Below are 6 point defects in crystals that contain sulfur with their outward shift of the neighbours and gap between filled and empty levels. The values come from calculations with GFN1-xTB, run in tblite.

| crystal | crystal structure | defect | mean outward shift of neighbours (Å) | gap between filled and empty levels (eV) |
|---|---|---|---|---|
| PtSeS | – | S-on-Pt antisite, sheet, cell of 36 atoms | -0.09 | 1.15 |
| WMoSeS3 | P3m1 | S-on-Mo antisite (next to 6 S), cell of 36 atoms | -0.01 | 0.00 |
| W2Se3S | P3m1 | S-on-W antisite (next to 6 Se), cell of 24 atoms | -0.01 | 0.00 |
| W3MoS8 | Pmm2 | W vacancy (site 2 of 3), cell of 23 atoms | 0.02 | 0.02 |
| WSeS | – | S-on-W antisite, sheet, cell of 36 atoms | 0.02 | 0.54 |
| WMoS4 | – | Mo vacancy, sheet, cell of 35 atoms | 0.03 | 0.58 |

The gap between filled and empty levels does not follow the outward shift of the neighbours in any clear way.